### Debye temperature and lattice parameter a calculated for crystals of space group P3m1 that contain carbon

Calculated values of the Debye temperature and lattice parameter a are reported for 11 crystals of space group P3m1 that contain carbon. SevenNet 0.13.0 was used throughout, with SevenNet-l3i5 as the method.

| crystal | elastic Debye temperature (K) | a (Å) |
|---|---|---|
| Nb3VCN3 | 662 | 2.96 |
| Ti3V3Al2C4 | 603 | 3.02 |
| Ti3Mo3Si2C4 | 519 | 3.06 |
| TaWC | 315 | 3.14 |
| NbWSi3C5 | 454 | 3.14 |
| HfSi7C8 | 653 | 3.14 |
| HfNbAlC | 385 | 3.20 |
| ZrHfCN | 501 | 3.25 |
| ZrHfCO | 367 | 3.27 |
| Hf3W3Si2C4 | 346 | 3.27 |
| Nb2GeC | 254 | 3.28 |

The lowest Debye temperature is obtained for Nb2GeC, with 254 K, and the highest for Nb3VCN3, with 662 K. In most cases, the Debye temperature is lower where the lattice parameter a is larger. Contrary to this tendency, ZrHfCN has a larger lattice parameter a than TaWC (3.25 Å against 3.14 Å), while its Debye temperature is higher (501 K against 315 K). Averaged over the 3 crystals that contain tungsten, the Debye temperature is 372 K. For the rest of the table, the average is 493 K.